**Computed estimated Vickers hardness and mean nearest-neighbour distance of crystals of four elements**

I ran PET-OMat-S+D3(BJ) calculations in UPET for 12 crystals of four elements, and the table gives the estimated Vickers hardness and mean nearest-neighbour distance that came out of them.

```
crystal      structure  estimated Vickers hardness (GPa)  mean nearest-neighbour distance (Å)
Al3GaIn2Sb6         C2                              3.64                                 2.69
AlGa2SbP2           Cm                              6.09                                 2.40
Al3SbAsP            Cm                              5.52                                 2.44
AlIn3Sb2P2        Amm2                              3.86                                 2.56
Ga4B2Sb3As3       P3m1                              4.10                                 2.39
In4SbAsP2           Pm                              3.77                                 2.60
AlGa4InAs6          R3                              5.40                                 2.47
InBSbP            P3m1                              6.25                                 2.19
Ga3InSbAs3          Cm                              4.81                                 2.50
Al3GaIn2N6          Cm                             13.50                                 1.94
AlGa2BN4         P-42m                             21.33                                 1.74
AlIn2As2P        I-4m2                              4.53                                 2.51
```

I find the highest estimated Vickers hardness for AlGa2BN4, 21.33 GPa, and the lowest for Al3GaIn2Sb6, 3.64 GPa. Crystals with a larger mean nearest-neighbour distance mostly have a lower estimated Vickers hardness. The tendency does not hold for AlGa4InAs6 and Ga4B2Sb3As3. The mean nearest-neighbour distance of AlGa4InAs6 is 2.47 Å and that of Ga4B2Sb3As3 is 2.39 Å, but the estimated Vickers hardness of AlGa4InAs6, 5.40 GPa, is higher than the 4.10 GPa of Ga4B2Sb3As3. Averaged over the 8 crystals that contain antimony, the estimated Vickers hardness is 4.75 GPa, compared with 11.19 GPa for the remaining crystals.